All values below are calculated results, not measurements: density of states near the Fermi level and maximum atomic spin moment of 11 nickel-doped crystals, obtained with PBE using VASP.

| crystal | crystal structure | defect | DOS within 0.4 eV of the Fermi level (states/eV per atom) | max. spin moment of an atom (μB) |
|---|---|---|---|---|
| MnB2 | P6/mmm | Ni-doped, cell of 24 atoms | 0.35 | 2.37 |
| NaSc2AgTe2Se2 | P4/mmm | Ni-doped, cell of 32 atoms | 0.31 | 0.81 |
| AlCoIr2 | P-3m1 | Ni-doped, cell of 32 atoms | 0.85 | 1.77 |
| NbCrP | Pnma | Ni-doped, cell of 24 atoms | 0.76 | 1.25 |
| CaCoAgAs2 | I-4m2 | Ni-doped, cell of 30 atoms | 0.65 | 1.21 |
| AlFeCo2 | Heusler | Ni-doped, cell of 32 atoms | 0.48 | 2.74 |
| Fe2CoPt | Pmm2 | Ni-doped, cell of 24 atoms | 0.76 | 2.84 |
| MnCoSb | half-Heusler | Ni-doped, cell of 24 atoms | 0.59 | 3.32 |
| Fe7Co | Im-3m | Ni-doped, cell of 32 atoms | 0.82 | 2.50 |
| TaCo2 | cubic Laves | Ni-doped, cell of 24 atoms | 1.43 | 0.31 |
| InAg3O2 | R-3m | Ni-doped, cell of 24 atoms | 0.22 | 0.61 |

Sorted by density of states near the Fermi level, the maximum atomic spin moment values are scattered without a clear pattern. 7 of the crystals contain cobalt. Their mean density of states near the Fermi level is 0.80 states/eV per atom, compared with 0.41 states/eV per atom for the rest. Density of states near the Fermi level ranges from 0.22 states/eV per atom for Ni-doped InAg3O2 to 1.43 states/eV per atom for Ni-doped TaCo2.